## Results for crystals that contain carbon: mean nearest-neighbour distance and density

The calculations used rVV10 as implemented in the unnamed plane-wave code. They were carried out for 11 crystals that contain carbon. The table gives the resulting mean nearest-neighbour distance and density.

| crystal | structure | mean nearest-neighbour distance (Å) | density (g/cm³) |
|---|---|---|---|
| CSO | R3m | 1.304 | 1.646 |
| H11C23S2O2F5 | P-1 | 1.263 | 1.759 |
| H6Se4C13 | P-1 | 1.320 | 2.535 |
| FeSn2C6N6 | P-3 | 1.376 | 3.151 |
| Si4GeC3 | R3m | 1.970 | 3.310 |
| Si4GeC3 | P3m1 | 1.969 | 3.337 |
| SiSnC2 | P-6m2 | 1.965 | 3.945 |
| AgCNO | Ama2 | 1.474 | 4.184 |
| AgCNO | Pm | 1.500 | 4.340 |
| Ta2Si4C5 | R-3m | 1.970 | 6.980 |
| TaC | P3m1 | 2.008 | 12.538 |

The mean nearest-neighbour distance and the density tend to rise together. This holds for most, though not necessarily all, entries. An exception appears with Si4GeC3 (R3m) and AgCNO (Pm). With 1.970 Å, Si4GeC3 (R3m) has the larger mean nearest-neighbour distance, while AgCNO (Pm) has 1.500 Å. The density of Si4GeC3 (R3m), 3.310 g/cm³, is lower than the 4.340 g/cm³ of AgCNO (Pm). No crystal in the table exceeds the density of TaC, which is 12.538 g/cm³. None falls below that of CSO, which is 1.646 g/cm³.